The table covers 10 crystals that contain tellurium. Their band gap and effective electron mass were not measured but calculated, using PBEsol as implemented in Quantum ESPRESSO 7.5.

```
crystal      structure  band gap (eV)  electron mass (mₑ)
ZnCd3Te3Se         R3m            0.4                 0.1
LiIn2AgTe4         I-4            0.8                 0.1
MgCd2Te3          Imm2            1.2                 0.1
Mg2ZnHgTe3S       Pmm2            0.5                 0.1
Sr3PbTe4         Pm-3m            1.3                 0.1
Mg5TeSe4         I-4m2            1.8                 0.2
K4Li4Te3S         I4mm            2.5                 0.3
MoTeO6            I4/m            0.7                 0.3
Li8Te3O          Pm-3m            1.4                 0.4
Li4TeSeO8         Amm2            2.5                 0.7
```

A larger effective electron mass tended to go with a larger band gap in this table. MoTeO6 and Sr3PbTe4 did not fit this. The effective electron mass of MoTeO6 was larger (0.3 mₑ against 0.1 mₑ), but its band gap, 0.7 eV, was smaller than the 1.3 eV of Sr3PbTe4. The 4 crystals that contain lithium had a mean band gap of 1.8 eV, the others one of 1.0 eV. Since the band gaps were calculated with PBEsol, they are usually smaller than measured ones.